## Ionisation energy, minimum direct gap and electron affinity in a set of films with (001) faces

Listed here are 7 films with (001) faces together with their ionisation energy, minimum direct gap and electron affinity. The values come from AM05 calculations run in SIESTA 5.4.2. The structures used here come from an earlier relaxation with PBE.

| crystal | crystal structure | film | ionisation energy (eV) | minimum direct gap (eV) | electron affinity (eV) |
|---|---|---|---|---|---|
| TiO2(001) | Pnma | 4.5 Å | 5.9 | 2.044 | 3.904 |
| Si2Ge(001) | C2/c | 12.9 Å, H-capped | 4.3 | 0.742 | 3.588 |
| LuNbO4(001) | P2/c | 10.5 Å | 7.2 | 3.140 | 4.014 |
| Al4GeO8(001) | C2/m | 15.2 Å | 6.6 | 1.758 | 4.866 |
| K2SnTe3(001) | Cmce | 8.8 Å | 5.1 | 1.380 | 3.750 |
| Si(001) | Cmcm | 6.4 Å, H-capped | 4.4 | 0.734 | 3.722 |
| Zr3HfO8(001) | Immm | 10.4 Å | 6.8 | 2.706 | 4.209 |

As a rule, the minimum direct gap is larger where the ionisation energy is higher, though the trend is not strict. For Al4GeO8(001) and TiO2(001), the relation is reversed. The ionisation energy of Al4GeO8(001) is higher (6.6 eV against 5.9 eV), but its minimum direct gap is smaller (1.758 eV against 2.044 eV). Among these crystals, LuNbO4(001) has the highest ionisation energy (7.2 eV) and Si2Ge(001) the lowest (4.3 eV).